**Table of change in volume per atom and distance to the site's neighbours for point defects in crystals that contain indium**

Listed below are 12 point defects in crystals that contain indium and their change in volume per atom and distance to the site's neighbours, each computed in the unnamed plane-wave code with PBEsol.

```
crystal	crystal structure	defect	change in volume (%)	mean distance to neighbours (Å)
In	I4/mmm	6.25% Gd	-0.85	3.3010
In4Te3	R-3m	Pb-doped, cell of 28 atoms	1.20	3.1824
GaIn3Sb4	I-42m	Pb-doped, cell of 32 atoms	2.49	2.9289
AlGa2In3As3P3	Cm	Pb-doped, cell of 48 atoms	1.83	2.7355
Al2GaIn3Sb6	P-4m2	Ge-doped, cell of 24 atoms	-0.48	2.7161
GaInCuAgSe4	I-4	Tl-doped, cell of 32 atoms	0.57	2.6942
Ga2In2Sb3As	Cm	Ti-doped, cell of 32 atoms	0.50	2.6727
AlInSbAs	P3m1	Ge-doped, cell of 36 atoms	-0.59	2.5888
ScIn3S6	R3	Ga-doped, cell of 40 atoms	-1.12	2.5086
InAgSe2	I-42d	S-doped, cell of 40 atoms	-0.65	2.4962
In5AgSe4S4	P-42m	Zn-doped, cell of 28 atoms	-2.16	2.4002
In6PN5	P3m1	Zn-doped, cell of 48 atoms	-1.05	2.0840
```

The distances to the site's neighbours roughly follow the changes in volume per atom, with the larger distances to the site's neighbours found mostly among the crystals of larger change in volume per atom. Compare Tl-doped GaInCuAgSe4 and In with 6.25% Gd: the change in volume per atom is larger for Tl-doped GaInCuAgSe4 (0.57 % against -0.85 %), whereas the distance to the site's neighbours of Tl-doped GaInCuAgSe4 is smaller (2.6942 Å against 3.3010 Å). This does not follow the tendency. The smallest distance to the site's neighbours was calculated for Zn-doped In6PN5, 2.0840 Å, whereas In with 6.25% Gd reaches the largest distance to the site's neighbours in the set, 3.3010 Å.